# Table of change in volume per atom, density of states near the Fermi level and substitution energy for point defects in crystals that contain cobalt

The table lists change in volume per atom, density of states near the Fermi level and substitution energy for 10 point defects in crystals that contain cobalt. All values were calculated with PBEsol in VASP.

```
crystal      crystal structure                      defect  change in volume (%)  DOS within 0.4 eV of the Fermi level (states/eV per atom)  substitution energy (eV)
CoNi3Si8                 Pm-3m  Al-doped, cell of 24 atoms                 4.517                                                        0.3                      3.36
Co2NiS4                 spinel  Sb-doped, cell of 28 atoms                 5.888                                                        0.5                      2.38
Al6CoCu2Ag                P3m1  Cd-doped, cell of 30 atoms                 2.911                                                        0.2                      1.76
ZrGaCo2                Heusler  Pb-doped, cell of 32 atoms                 2.125                                                        0.6                      1.68
CsCo2As2                I4/mmm  Cu-doped, cell of 25 atoms                 1.509                                                        0.6                      1.17
Al6Co                   I4/mmm  Mn-doped, cell of 35 atoms                 0.658                                                        0.5                      0.84
Ti3Co3SiGe2                P-6  Ga-doped, cell of 27 atoms                 0.131                                                        0.7                      0.53
YCo4B                   P6/mmm  La-doped, cell of 36 atoms                 0.791                                                        1.1                      0.46
Al2CoPt                 P4/mmm  Fe-doped, cell of 32 atoms                −0.119                                                        0.4                      0.23
CoRh                      R-3m  Ni-doped, cell of 32 atoms                −0.008                                                        1.4                     −0.09
```

There is a tendency here. Crystals with a larger change in volume per atom usually have a higher substitution energy. An example that breaks the trend is Sb-doped Co2NiS4, whose change in volume per atom of 5.888 % is larger than the 4.517 % of Al-doped CoNi3Si8, but whose substitution energy of 2.38 eV is lower than the 3.36 eV of Al-doped CoNi3Si8. Sb-doped Co2NiS4 has the largest change in volume per atom in the table, 5.888 %. Fe-doped Al2CoPt has the smallest change in volume per atom, −0.119 %.

The defects are neutral. Their energies are for atoms exchanged with the pure elements.